The mean nearest-neighbour distance and surface energy of films with (11-20) faces

The mean nearest-neighbour distance and surface energy of 11 films with (11-20) faces are given in the table below. None of these values is measured: each was calculated with EAM in LAMMPS 22 Jul 2025.

| crystal | crystal structure | film | mean nearest-neighbour distance (Å) | surface energy (J/m²) |
|---|---|---|---|---|
| CoPd(11-20) | R-3m | 4.0 Å | 2.5244 | 2.0 |
| Al3Cu(11-20) | R-3m | 8.5 Å | 2.5851 | 1.2 |
| CoCu(11-20) | R-3m | 6.2 Å | 2.4800 | 2.0 |
| Al2CuAg(11-20) | R3m | 5.8 Å | 2.6303 | 1.2 |
| CoCu2(11-20) | CdI2 type | 3.7 Å | 2.4725 | 1.9 |
| ZrTi2(11-20) | P-6m2 | 4.7 Å | 2.8797 | 1.3 |
| Cu2Ag(11-20) | P-3m1 | 5.4 Å | 2.5409 | 1.4 |
| Cu3Au(11-20) | R-3m | 4.0 Å | 2.4952 | 1.6 |
| CoNiPt(11-20) | P3m1 | 6.6 Å | 2.4965 | 2.5 |
| AgAu(11-20) | WC type | 4.4 Å | 2.7042 | 1.2 |
| Al3Co(11-20) | R-3m | 5.6 Å | 2.5039 | 1.9 |

The mean nearest-neighbour distance ranges from 2.4725 Å for CoCu2(11-20) up to 2.8797 Å for ZrTi2(11-20). On the whole, crystals with a higher surface energy have a smaller mean nearest-neighbour distance, although the pattern is not perfect. CoPd(11-20) and Cu3Au(11-20) are a case where the tendency fails, since CoPd(11-20) has the higher surface energy (2.0 J/m² compared with 1.6 J/m²) but a mean nearest-neighbour distance that is larger (2.5244 Å compared with 2.4952 Å).